Results for crystals of two elements: elastic constant C12, Poisson's ratio and formation energy

We calculated the elastic constant C12, Poisson's ratio and formation energy of 13 crystals of two elements with PET-OMat-S, using UPET 0.3.1. The results are collected in the table.

| crystal | structure | C12 (GPa) | Poisson's ratio | formation energy (eV/atom) |
|---|---|---|---|---|
| TiAl3 | Cu3Au type | 65 | 0.237 | -0.38 |
| VRh3 | Cu3Au type | 174 | 0.244 | -0.38 |
| Al4Te3 | R-3m | 22 | 0.260 | -0.11 |
| PtAs2 | Pa-3 | 71 | 0.265 | -0.52 |
| Sn3N4 | I-43d | 79 | 0.289 | 0.28 |
| SrNi5 | P6/mmm | 77 | 0.291 | -0.02 |
| GdPt5 | P6/mmm | 130 | 0.313 | -0.69 |
| NiMo | P4/mmm | 102 | 0.327 | 0.01 |
| Mg2Pd | P6_222 | 47 | 0.331 | -0.52 |
| Ta3Ge | Pm-3n | 133 | 0.335 | -0.16 |
| MgS | zinc blende | 48 | 0.342 | -1.42 |
| CoAg | P4/nmm | 72 | 0.349 | 0.22 |
| Al2Au | antifluorite | 78 | 0.480 | -0.44 |

Sorting the crystals by formation energy did not bring the elastic constant C12 into any clear order. We split the table into the 3 crystals that contain aluminium and the rest. Their mean elastic constants C12 were 55 GPa and 93 GPa. VRh3 came out with the highest elastic constant C12, 174 GPa, while Al4Te3 had the lowest elastic constant C12, 22 GPa.